# Computed band gap and Young's modulus for crystals that contain cadmium

Here we report calculated band gap and Young's modulus for 16 crystals that contain cadmium. All values come from r2SCAN+D3(BJ) calculations run in GPAW 26.7.0.

| crystal | band gap (eV) | Young's modulus (GPa) |
|---|---|---|
| CdI2 (P4_2/nmc) | 2.6 | 15.32 |
| CdZnS2 (P-4m2) | 2.0 | 64.37 |
| CdS (wurtzite) | 1.6 | 45.15 |
| CdS (zinc blende) | 1.5 | 46.37 |
| ZnCdTe2 (P3m1) | 1.3 | 48.32 |
| Cd2SeS (P-4m2) | 1.2 | 42.83 |
| CdSe (wurtzite) | 1.1 | 39.82 |
| CdSe (zinc blende) | 1.1 | 40.74 |
| CdS (rock salt) | 0.7 | 105.90 |
| CdSe (P6_3/mmc) | 0.7 | 40.59 |
| CdSe (NiAs type) | 0.6 | 44.36 |
| ZnCd2Te2S (P3m1) | 0.3 | 38.29 |
| HgCdTe2 (P3m1) | 0.3 | 36.50 |
| HgCdSe2 (P-4m2) | 0.2 | 37.34 |
| CdSe (rock salt) | 0.0 | 92.67 |
| Cd2AgAu (Heusler) | 0.0 | 56.55 |

In this table, the Young's modulus shows no clear dependence on the band gap. Of all the entries, CdS (rock salt) reaches the highest Young's modulus (105.90 GPa), while CdI2 has the lowest Young's modulus (15.32 GPa).